Formation energy, density and mean nearest-neighbour distance calculated for crystals of space group P4mm

The following table gives formation energy, density and mean nearest-neighbour distance for 18 crystals of space group P4mm. The values were obtained with rev-vdW-DF2, as implemented in VASP.

| crystal | formation energy (eV/atom) | density (g/cm³) | mean nearest-neighbour distance (Å) |
|---|---|---|---|
| CdCu2PbO4 | -0.711 | 7.238 | 2.053 |
| PbTiO3 | -2.549 | 7.873 | 2.013 |
| Pb2SeS | -0.605 | 7.800 | 3.003 |
| ZnGe2Sn3O6 | -1.301 | 5.547 | 2.132 |
| CdCu2PbSe4 | -0.057 | 6.578 | 2.580 |
| Cu2TeS | -0.132 | 6.180 | 2.386 |
| AlBiO3 | -2.312 | 7.918 | 1.940 |
| HgSnS2 | -0.184 | 6.457 | 2.642 |
| NbCr2WN2 | -0.543 | 10.375 | 2.069 |
| CdCu2PbS4 | -0.156 | 5.585 | 2.455 |
| Mg2Mn2Te2SeS | -0.597 | 4.959 | 2.626 |
| ZnCdCuO3 | -0.804 | 6.154 | 2.044 |
| CdCu2Ge3O6 | -0.889 | 5.598 | 2.037 |
| Cu2ZnSnS4 | -0.202 | 4.420 | 2.392 |
| ZnCu3S4 | -0.088 | 4.171 | 2.314 |
| Ni2Pt2SiGe | -0.507 | 12.623 | 2.359 |
| ScSbO3 | -2.418 | 5.104 | 2.041 |
| LiAsO2 | -1.450 | 3.874 | 1.927 |

- As a tendency, the mean nearest-neighbour distance is larger for the crystals with a higher formation energy.
- The tendency fails for ZnCu3S4 and Pb2SeS. Although ZnCu3S4 has the higher formation energy, -0.088 eV/atom against -0.605 eV/atom, its mean nearest-neighbour distance of 2.314 Å is smaller than the 3.003 Å of Pb2SeS.
- The formation energy increases steadily down the group in the series CdCu2PbO4 -0.711 eV/atom, CdCu2PbS4 -0.156 eV/atom, CdCu2PbSe4 -0.057 eV/atom.
- The highest formation energy belongs to CdCu2PbSe4 (-0.057 eV/atom). The lowest belongs to PbTiO3 (-2.549 eV/atom).